### Calculated transverse speed of sound, minimum optical phonon frequency and Poisson's ratio of crystals that contain arsenic

This exercise uses 12 crystals that contain arsenic. Their transverse speed of sound, minimum optical phonon frequency and Poisson's ratio come from calculations with MACE-MPA-0 in MACE 0.3.16.

```
crystal      structure  transverse speed of sound (km/s)  min. optical phonon at Γ (cm⁻¹)  Poisson's ratio
Ge3As4            P31c                              1.73                             27.6            0.336
ZnIrAs2            R3m                              0.98                             39.4            0.436
SrZnAl2As         P3m1                              1.48                             54.8            0.399
FeCoAs2         Pmn2_1                              3.29                            123.0            0.248
TaBe2SbAs4        Pmm2                              1.86                             49.5            0.383
RuAsP           Pmn2_1                              3.94                            127.3            0.243
TaNb3Sb2As2         Cm                              2.99                             88.1            0.283
Cd3As2            Ia-3                              1.42                             19.4            0.374
In4Sb2AsP           Cm                              1.87                             39.9            0.326
Ni4BiAs3          Pmm2                              2.11                             40.7            0.351
Al2Ga2SbAs3         Pm                              2.59                             60.2            0.295
AlIn2As2P         P3m1                              2.37                             49.9            0.318
```

Crystals with a higher minimum optical phonon frequency mostly have a higher transverse speed of sound as well. The trend has exceptions. One is SrZnAl2As. Its minimum optical phonon frequency is 54.8 cm⁻¹, above the 39.9 cm⁻¹ of In4Sb2AsP. But its transverse speed of sound, 1.48 km/s, is lower than the 1.87 km/s of In4Sb2AsP. Of all the crystals, RuAsP has the highest minimum optical phonon frequency. It is 127.3 cm⁻¹. At the other end stands Cd3As2, with 19.4 cm⁻¹.